**A comparison of mean nearest-neighbour distance and minimum direct gap for crystals of space group P2_1/c**

In the following table I have gathered the mean nearest-neighbour distance and minimum direct gap of 13 crystals of space group P2_1/c, which were obtained from PBE calculations carried out in VASP.

| crystal | mean nearest-neighbour distance (Å) | minimum direct gap (eV) |
|---|---|---|
| HfB2O5 | 1.5388 | 4.582 |
| Mg3P2O8 | 1.6553 | 5.156 |
| SnPO3 | 1.6682 | 3.932 |
| Y2Si2O7 | 1.7555 | 5.032 |
| TiSiO4 | 1.8122 | 1.478 |
| LiCoF4 | 1.9239 | 0.391 |
| WPbO4 | 1.9432 | 2.660 |
| MgSbF5 | 2.0064 | 4.223 |
| K6Si2O7 | 2.0840 | 3.498 |
| Pb2O3 | 2.2165 | 1.128 |
| AgP2 | 2.3091 | 0.669 |
| BaPSe3 | 2.4360 | 2.152 |
| KSb | 3.2388 | 0.666 |

- The two ends of the range of mean nearest-neighbour distance are KSb, with the largest mean nearest-neighbour distance of 3.2388 Å, and HfB2O5, with the smallest mean nearest-neighbour distance of 1.5388 Å.
- The minimum direct gap and the mean nearest-neighbour distance appear to be inversely linked, since a larger minimum direct gap generally comes with a smaller mean nearest-neighbour distance in this set.
- Not all crystals fit this pattern, as the case of BaPSe3 and LiCoF4 shows: the minimum direct gap of BaPSe3 is larger (2.152 eV against 0.391 eV), while its mean nearest-neighbour distance is larger (2.4360 Å against 1.9239 Å).
- In terms of minimum direct gap, AgP2 and KSb are almost the same (0.669 eV against 0.666 eV), whereas their mean nearest-neighbour distance is clearly different (2.3091 Å against 3.2388 Å).